The density and volume per atom of crystals of space group P4/mmm

The following table presents calculated values of the density and volume per atom for 19 crystals of space group P4/mmm. The calculations were performed in VASP with r2SCAN. The mean atomic mass requires no calculation. It is obtained from the formula of each crystal. Calculations of this kind do not establish whether all of these crystals can be synthesised, and some of them exist only on paper.

| crystal | density (g/cm³) | mean atomic mass (u) | volume per atom (Å³) |
|---|---|---|---|
| AlFe5Si4 | 6.70 | 41.85 | 10.374 |
| La2MgGeO6 | 6.74 | 47.07 | 11.589 |
| LiLaTi2O6 | 4.83 | 33.76 | 11.617 |
| CaCdO2 | 5.68 | 46.12 | 13.490 |
| Al3Pt | 7.52 | 69.01 | 15.234 |
| MgRu | 6.83 | 62.69 | 15.248 |
| PtWMo2 | 15.35 | 142.71 | 15.437 |
| ReMo3 | 12.73 | 118.52 | 15.463 |
| TiNbAl6 | 4.04 | 37.83 | 15.557 |
| BaPdO2 | 7.09 | 68.94 | 16.135 |
| TaMo3 | 12.02 | 117.20 | 16.190 |
| Al4CuRu | 4.59 | 45.42 | 16.448 |
| NiAu2Sn | 14.13 | 142.84 | 16.783 |
| LaTiTeO2 | 6.15 | 69.28 | 18.698 |
| In2Ag3Sn | 8.90 | 111.99 | 20.893 |
| Zn2TeSe | 6.59 | 84.33 | 21.261 |
| NaSc2AgSe4 | 5.20 | 67.08 | 21.438 |
| Cd7Sb | 8.23 | 113.58 | 22.914 |
| WMoSe6 | 5.26 | 94.20 | 29.737 |

Crystals with a higher density tend to have a higher mean atomic mass as well, although the relation is not strict. Compared with WMoSe6, MgRu has the higher density (6.83 g/cm³ against 5.26 g/cm³) and nevertheless the lower mean atomic mass (62.69 u against 94.20 u), contrary to the tendency.

Although the atoms of WMoSe6 are heavier, it is the less dense of the two. This is because they occupy more space, with a volume per atom of 29.737 Å³ against 15.248 Å³ for MgRu. Since density is the mean atomic mass divided by the volume per atom, the additional volume more than compensates for the greater mass. Separating the 4 crystals that contain molybdenum from the remainder gives mean values of the density of 11.34 g/cm³ and 6.88 g/cm³, respectively. The density ranges from 4.04 g/cm³ for TiNbAl6 to 15.35 g/cm³ for PtWMo2.